**Point defects in crystals that contain antimony and their calculated change in volume per atom, distance to the site's neighbours and maximum atomic spin moment**

We calculate the change in volume per atom, distance to the site's neighbours and maximum atomic spin moment of 9 point defects in crystals that contain antimony with PBE, using VASP, and collect the values in the table below.

```
crystal    crystal structure                                               defect  change in volume (%)  mean distance to neighbours (Å)  max. spin moment of an atom (μB)
In5Sb4As               I-4m2                                               20% Ti                -2.469                            2.734                              0.76
InSb                  Cmc2_1  12.5% Ti, +3.6% biaxial strain in the (11-20) plane                -1.335                            2.789                              0.82
Mn2BiSbO6                 R3                           Cr-doped, cell of 30 atoms                -0.621                            2.013                              3.80
K2BiSbO6                  R3                           Ru-doped, cell of 40 atoms                -0.292                            1.950                              0.63
BaPtSb                 P-6m2                           Fe-doped, cell of 24 atoms                 0.127                            2.577                              2.71
B3SbAs2                   Cm                            S-doped, cell of 36 atoms                 0.199                            2.204                              0.30
CsSbS2                P2_1/c                                             6.25% Cl                 1.737                            3.239                              0.28
Na3SbO4                 P2/c                                              12.5% N                 2.425                            2.041                              0.56
Ba2LaSbO6                R-3                            P-doped, cell of 40 atoms                 3.316                            2.382                              0.30
```

The table shows a general tendency for the maximum atomic spin moment to decrease as the change in volume per atom increases, although not in every case. Compared with In5Sb4As with 20% Ti, Cr-doped Mn2BiSbO6 has a larger change in volume per atom, -0.621 % against -2.469 %, but a maximum atomic spin moment that is larger, 3.80 μB against 0.76 μB.